## Crystals of space group P-62m compared by lattice parameter a and formation energy

Below are lattice parameter a and formation energy of 6 crystals of space group P-62m. None of the values is measured. They were computed in UPET with PET-MAD-S 1.6+D3(BJ). Unlike the other columns, the mean atomic mass is taken from the formula.

```
crystal     a (Å)  formation energy (eV/atom)  mean atomic mass (u)
K5LiS3      8.318                       -1.26                 33.18
CaLiP       6.922                       -1.23                 26.00
K5NaS3      8.522                       -1.18                 34.96
K5CuS3      8.256                       -1.08                 39.47
CaAgP       6.964                       -0.91                 59.64
SrLi2HfGe2  6.919                       -0.57                 70.88
```

At the top of the formation energy range is SrLi2HfGe2, with -0.57 eV/atom. At the bottom is K5LiS3, with -1.26 eV/atom. Sorting by mean atomic mass roughly sorts by formation energy too. The crystals with a higher mean atomic mass mostly show a higher formation energy. Not every pair fits. For K5LiS3, the mean atomic mass is 33.18 u, higher than the 26.00 u of CaLiP. Its formation energy of -1.26 eV/atom is lower than the -1.23 eV/atom of CaLiP. The 3 crystals that contain potassium have a mean formation energy of -1.17 eV/atom. The others average -0.90 eV/atom.